## Band gaps in a set of crystals of four elements

This table collects calculated band gaps for 14 crystals of four elements, obtained with LDA in VASP. The crystal structures had been relaxed with PBEsol before these calculations. The column for mean atomic mass follows from the formula of each crystal and does not depend on the calculations.

| crystal | mean atomic mass (u) | band gap (eV) |
|---|---|---|
| BaSrTi2O6 (Fm-3m) | 42 | 1.72 |
| Ir2SbAsS2 (P2_1) | 108 | 1.11 |
| CsK3Pb2O6 (Pm) | 63 | 1.28 |
| HfPdSiP (P4/nmm) | 86 | 0.00 |
| HfSnPb2O6 (P4/m) | 81 | 2.27 |
| Al3CoRhRu (Amm2) | 57 | 0.00 |
| Cu2GeSnO6 (R3) | 41 | 0.00 |
| Zn3GaBN4 (Cc) | 37 | 0.78 |
| ZnH4SeN2 (P2_1) | 22 | 2.32 |
| MgPb4Te3Se2 (I-4m2) | 139 | 0.37 |
| Ba2TaBiO6 (C2/m) | 76 | 2.30 |
| TiVSn2S8 (C2/m) | 49 | 0.00 |
| LaNi2SiGe (I4mm) | 71 | 0.00 |
| Al3B2SbAs4 (Cm) | 52 | 0.00 |

Although ZnH4SeN2 and Ba2TaBiO6 are close in band gap (2.32 eV against 2.30 eV), their mean atomic masses are clearly apart: 22 u for ZnH4SeN2 and 76 u for Ba2TaBiO6. Comparing the band gap with the mean atomic mass across the table reveals no clear pattern.